We calculated the band gaps for 7 crystals of space group I-4m2, using PBE in VASP 6.6.1, and collected the results in the table that follows. The mean atomic mass isn't a result of the calculations. It follows directly from the formula.

```
crystal    band gap (eV)  mean atomic mass (u)
KSi3                 0.0                 30.84
Al3BN2               0.0                 19.96
TaH                  0.0                 90.98
Al2Ga3Sb5            0.2                 87.19
Cd2HgS3              0.5                 86.93
Al2Ga3As5            0.7                 63.77
Al2Ga3P5             1.6                 41.80
```

Take Al2Ga3P5 1.6 eV, Al2Ga3As5 0.7 eV, Al2Ga3Sb5 0.2 eV: only one element changes, down its group, and the band gap drops steadily along the way. Sorting by mean atomic mass leaves the band gaps scattered, so for this set there is no clear link between them. Averaged over the 3 crystals that contain gallium, the band gap is 0.8 eV. For the remaining ones it is 0.1 eV.